### Tabulated electron affinity and band gap for sheets that contain antimony

For 7 sheets that contain antimony, the electron affinity and band gap were calculated with LDA in VASP, and the results are collected in the following table. Relaxation of the crystal structures had been carried out with r2SCAN+D3(BJ) before the present calculations were made.

| crystal | form | electron affinity (eV) | band gap (eV) |
|---|---|---|---|
| BiSbTe3 | 2 layers | 4.698 | 0.46 |
| Bi4Sb2Te9 | single layer | 4.693 | 0.69 |
| SiSbTe3 | 2 layers | 4.303 | 0.72 |
| Bi3SbTe6 | single layer | 4.682 | 0.78 |
| BiSbI6 | 3 layers | 4.379 | 1.94 |
| YSbI6 | 2 layers | 3.831 | 2.59 |
| SbPO4 | 2 layers | 2.559 | 4.09 |

Among the crystals listed, SbPO4 has the largest band gap, at 4.09 eV, whereas the smallest band gap, 0.46 eV, belongs to BiSbTe3. A tendency is seen for the band gap to decrease as the electron affinity increases: crystals with a larger electron affinity mostly show a smaller band gap. The tendency does not hold for Bi3SbTe6 and SiSbTe3. Here Bi3SbTe6 has the larger electron affinity (4.682 eV, against 4.303 eV for SiSbTe3), but its band gap, 0.78 eV, is larger than the 0.72 eV found for SiSbTe3. Of the crystals listed, 4 contain tellurium. Their mean band gap is 0.66 eV, against 2.87 eV for the others.